Computed density of states near the Fermi level and Poisson's ratio for crystals of the CsCl type

The table below lists the density of states near the Fermi level and Poisson's ratio of 10 crystals of the CsCl type. I calculated all values with AM05 in VASP 6.6.1.

| crystal | DOS within 0.2 eV of the Fermi level (states/eV per atom) | Poisson's ratio |
|---|---|---|
| AuPd | 0.645 | 0.400 |
| ZnCu | 0.245 | 0.368 |
| CdCu | 0.257 | 0.361 |
| ScRu | 0.910 | 0.336 |
| NbMo | 0.566 | 0.330 |
| ZrRu | 0.304 | 0.308 |
| OsSi | 0.125 | 0.299 |
| ZrOs | 0.237 | 0.296 |
| HfRu | 0.226 | 0.288 |
| HfOs | 0.178 | 0.279 |

The Poisson's ratio is highest for AuPd, with 0.400, and lowest for HfOs, with 0.279. In most cases, the crystal with the higher Poisson's ratio also has the higher density of states near the Fermi level. One counterexample is ZnCu compared with NbMo. Its Poisson's ratio is higher (0.368 versus 0.330), while its density of states near the Fermi level is lower (0.245 states/eV per atom versus 0.566 states/eV per atom). The mean Poisson's ratio is 0.291 among the 3 crystals that contain osmium and 0.342 among the others.